# Results for crystals that contain indium: mean nearest-neighbour distance and formation energy

Here we turn to 10 crystals that contain indium. Their mean nearest-neighbour distance and formation energy, as listed in the table, come from calculations with SevenNet-0 performed in SevenNet. Unlike the other columns, the mean atomic mass requires no calculation, since it is fixed by the formula.

```
crystal        structure  mean nearest-neighbour distance (Å)  mean atomic mass (u)  formation energy (eV/atom)
GaIn2As3            Imm2                                2.560                    87                      -0.261
AlGa2InO6             Cm                                1.900                    38                      -2.073
AlIn2P3            I-4m2                                2.487                    58                      -0.351
La4InSi4Sn          P4/m                                2.823                    90                      -0.730
InTe           rock salt                                3.153                   121                      -0.310
AlGa2In3Sb6         C222                                2.755                   103                      -0.131
YSc3Al3In2N9        P31m                                2.164                    37                      -1.091
In2SiSnO7             Cm                                1.849                    44                      -1.900
InAgSeS       I2_12_12_1                                2.568                    83                      -0.431
AlIn3As2P2            Cm                                2.514                    73                      -0.298
```

The formation energy ranges from -2.073 eV/atom for AlGa2InO6 to -0.131 eV/atom for AlGa2In3Sb6. A higher mean atomic mass generally goes along with a higher formation energy in this table. Counter to this trend, the mean atomic mass of La4InSi4Sn (90 u) is higher than that of AlIn3As2P2 (73 u), and yet the formation energy of La4InSi4Sn (-0.730 eV/atom) is lower than that of AlIn3As2P2 (-0.298 eV/atom). A further exception is provided by InTe and GaIn2As3. Although InTe has the higher mean atomic mass (121 u against 87 u), its formation energy is lower than that of GaIn2As3 (-0.310 eV/atom against -0.261 eV/atom).